**Germanium-doped crystals that contain silicon compared by distance to the site's neighbours, substitution energy and change in volume per atom**

The table lists distance to the site's neighbours, substitution energy and change in volume per atom for 13 germanium-doped crystals that contain silicon. All values were calculated with PET-OMat-S in UPET.

```
crystal     crystal structure                      defect  mean distance to neighbours (Å)  substitution energy (eV)  change in volume (%)
MgGa2SiN4               I-42m  Ge-doped, cell of 40 atoms                             1.91                      0.99                -0.305
Sr3SiO                   Pnma  Ge-doped, cell of 40 atoms                             3.38                     -0.52                 0.163
Zr5Si3               P6_3/mcm  Ge-doped, cell of 48 atoms                             2.96                      0.02                 0.168
SiO2                      I-4  Ge-doped, cell of 36 atoms                             1.75                      3.69                 0.384
Sc4Ir7Si6               Im-3m  Ge-doped, cell of 34 atoms                             2.58                      0.51                 0.418
Cr3Si                   Pm-3n  Ge-doped, cell of 32 atoms                             2.55                      0.89                 0.575
PdPt3Si4                   Pm  Ge-doped, cell of 32 atoms                             2.68                      0.39                 0.673
W2MoSi6                  Immm  Ge-doped, cell of 27 atoms                             2.66                      0.73                 0.689
NbPt2Si3               Pmc2_1  Ge-doped, cell of 24 atoms                             2.68                      0.43                 0.712
TiPdSi2                Pmn2_1  Ge-doped, cell of 32 atoms                             2.73                      0.41                 0.728
CoNi3MoSi7                R3m  Ge-doped, cell of 36 atoms                             2.41                      0.43                 0.741
Pt2Si                  I4/mmm  Ge-doped, cell of 24 atoms                             2.55                      1.00                 1.047
Si5PbC6                    Cm  Ge-doped, cell of 24 atoms                             2.03                      1.02                 1.153
```

The substitution energy and the distance to the site's neighbours tend to move in opposite directions. Crystals with a higher substitution energy mostly have a smaller distance to the site's neighbours. Not every pair fits. For Ge-doped W2MoSi6, the substitution energy is 0.73 eV, higher than the 0.43 eV of Ge-doped CoNi3MoSi7. Its distance to the site's neighbours of 2.66 Å is larger than the 2.41 Å of Ge-doped CoNi3MoSi7. Defects are treated as neutral. The reference for exchanged atoms is the pure elements.